For 8 crystals of space group P4mm, the table gives the formation energy and density of states near the Fermi level as calculated in GPAW 26.7.0 at the LDA level. The mean atomic mass was obtained from the formula and is not an output of the runs.

\begin{tabular}{lrrr}
\hline
crystal & formation energy (eV/atom) & mean atomic mass (u) & DOS within 0.2 eV of the Fermi level (states/eV per atom) \\
\hline
Ti2InAg & -0.081 & 80 & 0.999 \\
Zr2InAg & -0.119 & 101 & 0.836 \\
Mn2Al2SiPb & 0.025 & 67 & 0.772 \\
Hf2InAg & -0.161 & 145 & 0.661 \\
BaHfAg2Sb4 & -0.408 & 127 & 0.379 \\
Hf2TaNbCN3 & -1.525 & 86 & 0.348 \\
Cu2Ag2PBr & -0.009 & 76 & 0.238 \\
Cu2Ag2PCl & 0.025 & 68 & 0.147 \\
\hline
\end{tabular}

There is a tendency for the mean atomic mass to be lower when the formation energy is higher. Hf2InAg and Hf2TaNbCN3 go against this tendency. Hf2InAg has the higher formation energy (-0.161 eV/atom against -1.525 eV/atom), yet its mean atomic mass is higher: 145 u against 86 u.